**Table of outward shift of the neighbours and maximum shift of a host atom for point defects in crystals that contain caesium**

The values below are calculated, not measured. They give the outward shift of the neighbours and maximum shift of a host atom of 18 point defects in crystals that contain caesium, from PET-OMat-S runs in UPET 0.3.1.

```
crystal      crystal structure                                                                       defect  mean outward shift of neighbours (Å)  max. shift of a host atom (Å)
CsKTl2O2                   P-1                                                  K vacancy, cell of 35 atoms                                 0.268                            0.3
CsBi                    P2_1/c                                   Bi vacancy (site 3 of 4), cell of 31 atoms                                 0.173                            0.2
CsRbNi2Cl6               P-6m2                                   Cl vacancy (site 2 of 2), cell of 29 atoms                                 0.165                            0.2
CsH                  CsCl type                                                 Cs vacancy, cell of 31 atoms                                 0.122                            0.3
Cs2BrCl                 P4/mmm        Cl vacancy, +1.2% biaxial strain in the (001) plane, cell of 31 atoms                                 0.122                            0.1
CsCaF3        cubic perovskite                                                 Cs vacancy, cell of 34 atoms                                 0.108                            0.1
Cs2Se                     Pnma                                   Cs vacancy (4-fold site), cell of 23 atoms                                 0.107                            0.4
Cs2PtC2                  P-3m1                                                 Cs vacancy, cell of 29 atoms                                 0.104                            0.3
CsGeI3                     R3m                                                 Cs vacancy, cell of 44 atoms                                 0.096                            0.2
CsRbZrCl6                F-43m                                                 Rb vacancy, cell of 35 atoms                                 0.096                            0.1
Cs2PtI6                  Fm-3m                                                  I vacancy, cell of 35 atoms                                 0.085                            0.2
Cs2Ni3Se4                 Fmmm                                          Ni-on-Se antisite, cell of 36 atoms                                 0.082                            0.1
Cs2IBr                  I4/mmm  I-on-Br antisite, −0.8% biaxial strain in the (001) plane, cell of 32 atoms                                 0.057                            0.1
Cs2CdFeC6N6              Fm-3m                                            C-on-N antisite, cell of 32 atoms                                 0.046                            0.2
CsCaCl3                   Cmmm        Ca vacancy, −1.5% biaxial strain in the (110) plane, cell of 29 atoms                                 0.026                            0.2
CsTeSeO6                  Imma                                                 Cs vacancy, cell of 35 atoms                                −0.013                            0.1
CsFeSe2                   Immm                                                 Cs vacancy, cell of 31 atoms                                −0.018                            0.5
Cs5AgSe3                 P-62m                            Ag-on-Cs antisite (3-fold site), cell of 27 atoms                                −0.719                            0.7
```

The outward shift of the neighbours is largest for the K vacancy in CsKTl2O2 (0.268 Å) and smallest for the Ag-on-Cs antisite in Cs5AgSe3 (−0.719 Å). In this table, the outward shift of the neighbours and the maximum shift of a host atom show no clear relation. The outward shift of the neighbours is almost equal for the Cs vacancy in CsCaF3 (0.108 Å) and the Cs vacancy in Cs2Se (0.107 Å). The maximum shift of a host atom is not: 0.1 Å for the Cs vacancy in CsCaF3, 0.4 Å for the Cs vacancy in Cs2Se.